## Crystals of space group P3m1: calculated densities of states near the Fermi level

For this exercise we take 11 crystals of space group P3m1 and tabulate their densities of states near the Fermi level, values that were calculated with MS2 using GPAW. We start from structures that had already been relaxed with PBE. Note that the column for the mean atomic mass comes from the formula alone and not from the calculations.

| crystal | mean atomic mass (u) | DOS within 0.2 eV of the Fermi level (states/eV per atom) |
|---|---|---|
| Cd2TeO | 92 | 0.246 |
| AlB2P2N | 21 | 0.247 |
| Ga2PN | 46 | 0.069 |
| NiPtRu2 | 114 | 1.193 |
| GeSn2Pb | 129 | 0.213 |
| Cu4SeS3 | 54 | 0.829 |
| Ga2InBi3 | 147 | 0.127 |
| GaB2Sb2As | 68 | 0.159 |
| Cd2SnSeS2 | 81 | 0.109 |
| AlGa2SbN2 | 53 | 0.180 |
| Ga2SbP | 73 | 0.033 |

The density of states near the Fermi level does not follow the mean atomic mass in any obvious way here. Of all the crystals in the table, NiPtRu2 has the highest density of states near the Fermi level, 1.193 states/eV per atom, and Ga2SbP the lowest, 0.033 states/eV per atom. If we split the table, the 5 crystals that contain gallium come to a mean density of states near the Fermi level of 0.114 states/eV per atom, and the remaining ones to 0.473 states/eV per atom. A similar mean atomic mass does not guarantee a similar density of states near the Fermi level. For Cu4SeS3 and AlGa2SbN2 the mean atomic mass is 54 u and 53 u, but the density of states near the Fermi level is 0.829 states/eV per atom and 0.180 states/eV per atom.